The volume per atom, density and elastic constant C13 of crystals of space group P-6m2

Calculations with PET-OMat-S in UPET 0.3.1 have given us the volume per atom, density and elastic constant C13 of 12 crystals of space group P-6m2, which are set out in the table below.

```
crystal      volume per atom (Å³)  density (g/cm³)  C13 (GPa)
Co3Pt2Re3                   13.64             17.1      153.1
Ta2Nb2VN5                   10.59             10.5      146.5
Cr2W3N5                      9.68             12.4       91.9
Zr5C2N3                     12.89              6.7       85.6
Cu2AuSn                     18.12             10.1       75.2
Al6CoCu                     14.90              4.0       53.8
TaZnN2                      10.75             10.6       47.7
Mn2CoCuGeSn                 14.16              8.3       45.0
Nd2GaAu2Bi                  25.12             10.6       43.6
LiLu2ZnIn2                  22.14              8.1       37.8
Y2MgS4                      28.32              2.8       36.9
BaSc2Zr                     29.32              4.5       17.3
```

Of all the entries, Co3Pt2Re3 shows the highest elastic constant C13, namely 153.1 GPa, and BaSc2Zr the lowest, namely 17.3 GPa. There is a general tendency for the elastic constant C13 to be lower where the volume per atom is larger, even if not every crystal follows it. Against this trend, Co3Pt2Re3 combines a larger volume per atom than Cr2W3N5 (13.64 Å³ versus 9.68 Å³) with an elastic constant C13 that is higher (153.1 GPa versus 91.9 GPa). Although the volume per atom of Ta2Nb2VN5 (10.59 Å³) is very close to that of TaZnN2 (10.75 Å³), the two differ clearly in elastic constant C13, with 146.5 GPa against 47.7 GPa.